The table lists the electron affinity, minimum direct gap and ionisation energy of 14 films that contain silicon, calculated with PBE in ABINIT.

| crystal | crystal structure | film | electron affinity (eV) | minimum direct gap (eV) | ionisation energy (eV) |
|---|---|---|---|---|---|
| ZrSiO4(110) | F-43m | 8.8 Å | 5.0 | 0.9 | 5.9 |
| SiGe(110) | zinc blende | 11.9 Å, H-capped | 3.5 | 1.0 | 4.5 |
| Si2GeO6(001) | – | 8 Å, Ge at the surface | 5.2 | 1.1 | 6.3 |
| Si3Sn(100) | Fmm2 | 8.1 Å, H-capped | 3.6 | 1.3 | 4.7 |
| Si5Sn(11-20) | P3m1 | 6.0 Å, H-capped | 3.4 | 1.5 | 4.9 |
| Si2Ge(010) | Imm2 | 5.9 Å, H-capped | 3.4 | 1.5 | 4.9 |
| Si2GeN4(010) | P2_1/m | 6.0 Å | 4.6 | 1.6 | 6.2 |
| Si2GeSn(11-20) | R3m | 4.1 Å, H-capped | 3.1 | 2.0 | 5.0 |
| SiC(110) | zinc blende | 9.3 Å, H-capped | 3.1 | 2.0 | 5.1 |
| LiCuSi4N6(110) | – | 9 Å, Cu at the surface | 2.7 | 2.5 | 5.3 |
| LiAgSi4N6(110) | – | 9 Å, Ag at the surface | 2.8 | 2.7 | 4.7 |
| NaLiSi4N6(110) | – | 9 Å, Na at the surface | 1.2 | 3.4 | 4.3 |
| SiO2(110) | I-42d | 10.7 Å | 4.5 | 3.7 | 8.2 |
| LiSi2N3(110) | – | 9 Å, Li at the surface | 1.9 | 3.8 | 5.5 |

LiSi2N3(110) has the largest minimum direct gap in the table (3.8 eV), and ZrSiO4(110) has the smallest (0.9 eV). Crystals with a larger minimum direct gap mostly have a smaller electron affinity. One exception: SiO2(110) has a larger minimum direct gap than Si2GeSn(11-20) (3.7 eV against 2.0 eV), while its electron affinity is larger (4.5 eV against 3.1 eV).